I ran LDA calculations in VASP 6.6.1 on 6 crystals of space group Pm-3, and the table below collects their volume per atom and density. Unlike the other columns, the mean atomic mass follows from the formula alone.

| crystal | volume per atom (Å³) | density (g/cm³) | mean atomic mass (u) |
|---|---|---|---|
| Ta6SnSb | 17.79 | 15.47 | 165.8 |
| Ta6AlAg | 16.89 | 15.00 | 152.6 |
| Nb6AuIr | 16.90 | 11.62 | 118.3 |
| Nb6AlAu | 17.06 | 9.51 | 97.7 |
| Mo6SiGe | 14.38 | 9.77 | 84.6 |
| V6SnPb | 14.64 | 8.96 | 78.9 |

For volume per atom, the range runs from 14.38 Å³ for Mo6SiGe up to 17.79 Å³ for Ta6SnSb. Crystals with a larger volume per atom mostly have a higher mean atomic mass as well, though not in every case. Compare Nb6AlAu with Ta6AlAg: Nb6AlAu has the larger volume per atom (17.06 Å³ versus 16.89 Å³), but a mean atomic mass (97.7 u) that is lower than that of Ta6AlAg (152.6 u).